Gap between filled and empty levels and defect formation energy across point defects in crystals that contain aluminium

The table lists gap between filled and empty levels and defect formation energy for 7 point defects in crystals that contain aluminium, calculated with PBE in VASP.

<table>
<tr><th>crystal</th><th>crystal structure</th><th>defect</th><th>gap between filled and empty levels (eV)</th><th>defect formation energy (eV)</th></tr>
<tr><td>ScAlSb2</td><td>R3m</td><td>Sc-on-Al antisite, cell of 28 atoms</td><td>0.969</td><td>-0.6</td></tr>
<tr><td>Al2GaInN4</td><td>Pm</td><td>O interstitial, cell of 33 atoms</td><td>1.687</td><td>0.4</td></tr>
<tr><td>AlCuSeS</td><td>Cm</td><td>Se-on-S antisite, −2.25% biaxial strain in the (11-20) plane, cell of 36 atoms</td><td>0.031</td><td>0.5</td></tr>
<tr><td>ScAlInN3</td><td>P3m1</td><td>H interstitial, cell of 25 atoms</td><td>0.000</td><td>2.0</td></tr>
<tr><td>Y3Sc2AlN6</td><td>P3m1</td><td>N vacancy (site 1 of 6), cell of 35 atoms</td><td>0.000</td><td>2.5</td></tr>
<tr><td>AlInCdO4</td><td>R3m</td><td>O vacancy (site 2 of 4), cell of 27 atoms</td><td>0.044</td><td>4.0</td></tr>
<tr><td>MgAlGaO4</td><td>Imma</td><td>Ga vacancy, cell of 27 atoms</td><td>0.000</td><td>8.7</td></tr>
</table>

In most cases, the gap between filled and empty levels decreases as the defect formation energy increases. The O vacancy in AlInCdO4 departs from this. Its defect formation energy is higher than that of the H interstitial in ScAlInN3 (4.0 eV against 2.0 eV), yet its gap between filled and empty levels is larger (0.044 eV against 0.000 eV).